Crystals that contain bismuth: elastic constant C44 and minimum optical phonon frequency

Calculated with PBEsol in the unnamed plane-wave code, the elastic constant C44 and minimum optical phonon frequency of 16 crystals that contain bismuth are collected in the table below. From the formula alone follows the mean atomic mass, which is therefore not a calculated quantity.

| crystal | structure | C44 (GPa) | min. optical phonon at Γ (cm⁻¹) | mean atomic mass (u) |
|---|---|---|---|---|
| Ca2ScBiO6 | R-3 | 70.29 | 108.38 | 43.0 |
| LaAl2BiO6 | P-3m1 | 106.30 | 67.18 | 49.8 |
| LaSc2BiO6 | R3 | 64.61 | 95.15 | 53.4 |
| Ba2FeBiO6 | Fm-3m | 54.61 | 56.85 | 63.5 |
| SrBi2O6 | P-31m | 34.90 | 80.80 | 66.8 |
| KBiO2 | R-3m | 34.02 | −52.11 | 70.0 |
| Li4InAg2Bi | R3m | 19.08 | 45.79 | 70.9 |
| CaLiBi | P4/nmm | 26.76 | 56.76 | 85.3 |
| Sr2Ca2BiSbO | I4mm | 25.74 | 63.17 | 86.0 |
| LaAg2BiSe2O2 | P4mm | 25.25 | 37.10 | 94.2 |
| LiIn2BiSe2 | I-4m2 | 17.58 | 22.59 | 100.6 |
| Zr6GeBi2 | P-62m | 62.69 | 74.01 | 115.3 |
| In2BiAs | I-42d | 26.04 | 28.81 | 128.4 |
| In3Bi2P | P3m1 | 14.64 | 20.75 | 132.2 |
| Hf4BiAsP2 | P-6m2 | 123.71 | 76.09 | 132.5 |
| HfRhBi | half-Heusler | 55.23 | 137.26 | 163.5 |

The elastic constant C44 and the minimum optical phonon frequency tend to rise together: crystals with a higher elastic constant C44 mostly show a higher minimum optical phonon frequency. With an elastic constant C44 of 34.02 GPa, KBiO2 exceeds Li4InAg2Bi (19.08 GPa) in this respect, yet the minimum optical phonon frequency of KBiO2, −52.11 cm⁻¹, is lower than that of Li4InAg2Bi, 45.79 cm⁻¹. A further case runs counter to this pattern. Of the two, LaAl2BiO6 has the higher elastic constant C44 (106.30 GPa, against 55.23 GPa for HfRhBi), and still its minimum optical phonon frequency is lower, with 67.18 cm⁻¹ compared with 137.26 cm⁻¹. Nearly equal in elastic constant C44, at 54.61 GPa and 55.23 GPa, Ba2FeBiO6 and HfRhBi still differ clearly in minimum optical phonon frequency, at 56.85 cm⁻¹ and 137.26 cm⁻¹. For reading the table: a negative phonon frequency represents an imaginary one. The presence of such a frequency means the structure is not stable in this form.